Let us work through a set of 17 crystals that contain zinc. Their maximum zone-centre phonon frequency without LO shift and mean nearest-neighbour distance were calculated with UPET at the PET-OMat-S+D3(BJ) level and are listed below.

```
crystal       structure  max. phonon at Γ, no LO shift (cm⁻¹)  mean nearest-neighbour distance (Å)
ZnSnS3             P3m1                                392.30                               2.4462
Zn4TeS3           P-4m2                                314.23                               2.3824
ZnAgPS4             I-4                                522.96                               2.1631
ZrZnI6               R3                                190.79                               2.8446
Zn6Te2Se3S         P3m1                                315.38                               2.4548
ZnCdSe2            P3m1                                209.86                               2.5050
Zn2CdO3          Cmc2_1                                517.93                               2.0241
ZnTe        zinc blende                                179.14                               2.6362
ZnO         zinc blende                                377.89                               1.9896
Zn4TeSe3          P-43m                                206.69                               2.4855
Zn4TeSe2S         P-42m                                275.24                               2.4220
ScZnCuSe3            Cm                                293.81                               2.4345
Zn2PBr              R3m                                352.29                               2.3628
ZnPbP2            I-42d                                343.82                               2.4264
MgZnCl4            P2/m                                331.36                               2.4789
Zn5Te2SeS2         Imm2                                293.89                               2.4583
MgZnO2           Pmc2_1                                554.25                               1.9740
```

As a rule, a higher maximum zone-centre phonon frequency without LO shift tends to come with a smaller mean nearest-neighbour distance in this table, though not in every case. An exception appears with MgZnCl4 and Zn4TeSe2S. Although MgZnCl4 has the higher maximum zone-centre phonon frequency without LO shift (331.36 cm⁻¹ against 275.24 cm⁻¹), its mean nearest-neighbour distance of 2.4789 Å is larger than the 2.4220 Å of Zn4TeSe2S. The largest mean nearest-neighbour distance in the table belongs to ZrZnI6 (2.8446 Å). The smallest belongs to MgZnO2 (1.9740 Å).